**Data for crystals that contain germanium: net spin moments per atom**

In the table below, 9 crystals that contain germanium are listed together with their net spin moments per atom, which were calculated with r2SCAN using VASP 6.6.1. The geometries were taken from an earlier relaxation with PBEsol. The mean atomic mass in the table is not a result of the calculations but follows from the formula.

| crystal | structure | net moment per atom (μB) | mean atomic mass (u) |
|---|---|---|---|
| Mn2GeB | Pmn2_1 | 1.135 | 48 |
| MgMnGe | P4/nmm | 0.871 | 51 |
| MnAlGe | P4/nmm | 0.742 | 52 |
| Co5Ni2SiGe3 | P-6m2 | 0.422 | 60 |
| FeGe | P6/mmm | 1.026 | 64 |
| CoRuSiGe | P2_1 | 0.250 | 65 |
| VGeSn | Fdd2 | 0.322 | 81 |
| CrCd2Ge2 | Imm2 | 0.764 | 84 |
| Hf3Co3Si2Ge | P-6 | 0.121 | 93 |

- The smallest net spin moment per atom is obtained for Hf3Co3Si2Ge, with 0.121 μB, and the largest for Mn2GeB, with 1.135 μB.
- A larger net spin moment per atom tends to go with a lower mean atomic mass in this table.
- An exception is found in FeGe and MnAlGe: FeGe has the larger net spin moment per atom of the two (1.026 μB against 0.742 μB), yet its mean atomic mass is higher than that of MnAlGe (64 u against 52 u).
- Averaged over the 3 crystals that contain silicon, the net spin moment per atom is 0.264 μB, and averaged over the others, 0.810 μB.